## Computed surface energy, electron affinity and ionisation energy for films that contain bismuth

We calculated the surface energy, electron affinity and ionisation energy of 8 films that contain bismuth with PBEsol in GPAW 26.7.0, and the results are listed below.

| crystal | crystal structure | film | surface energy (J/m²) | electron affinity (eV) | ionisation energy (eV) |
|---|---|---|---|---|---|
| CuBiS2(010) | Pnma | 9.7 Å | 0.41 | 4.295 | 4.80 |
| Al2GaBi3(010) | Imm2 | 20.2 Å | 0.50 | 4.164 | 4.25 |
| AlGaBi2(11-20) | P3m1 | 6.7 Å | 0.40 | 4.403 | 4.54 |
| K5Sr2Bi3(100) | I4/mmm | 11.5 Å | 0.33 | 2.600 | 2.69 |
| CuBiTeO(100) | P4/nmm | 8.0 Å | 0.40 | 3.749 | 3.83 |
| SrMg2Bi2(11-20) | P-3m1 | 9.6 Å | 0.58 | 3.365 | 4.09 |
| BiP(11-20) | R3m | 6.1 Å | 0.63 | 4.340 | 4.60 |
| NbVBi2O8(100) | I-4m2 | 7.4 Å | 0.33 | 4.236 | 7.22 |

For these crystals, the surface energy and the electron affinity appear to vary independently of each other.